What you see in the table are the electron affinity and ionisation energy of 12 films that contain lithium, calculated with HSE06@PBE using GPAW 26.7.0. The crystal structures were relaxed beforehand with r2SCAN, and these calculations start from those structures.

```
crystal           crystal structure    film  electron affinity (eV)  ionisation energy (eV)
Li2SO4(001)                  P2_1/c   7.9 Å                    0.85                     8.3
Li2O(111)              antifluorite   5.3 Å                    0.96                     5.1
Na5LiC6(010)                   Imm2  12.1 Å                    0.96                     5.6
Li2HCl(11-20)                  R-3m  15.0 Å                    1.55                     6.2
Li4PH(001)                   I4_1/a   6.0 Å                    1.56                     3.8
Li2GeO3(100)                 Cmc2_1  14.5 Å                    1.86                     7.5
CaLiN(010)                     Pnma   7.3 Å                    2.12                     3.8
LiBC(11-20)                P6_3/mmc   4.1 Å                    3.23                     4.1
LiGaSe2(110)                  I-42d   8.3 Å                    3.32                     6.7
Li2TaNbO6(11-20)                R-3   7.7 Å                    3.34                     8.1
Li9Bi2Sb(001)                  Immm   7.0 Å                    3.37                     4.4
LiInO2(110)                I4_1/amd   4.6 Å                    3.71                     6.2
```

If we split the table, the 5 crystals that contain oxygen average 7.0 eV in ionisation energy, and the others average 4.9 eV. Sorting by ionisation energy tells you little about the electron affinity. The two don't follow each other in any obvious way in this set.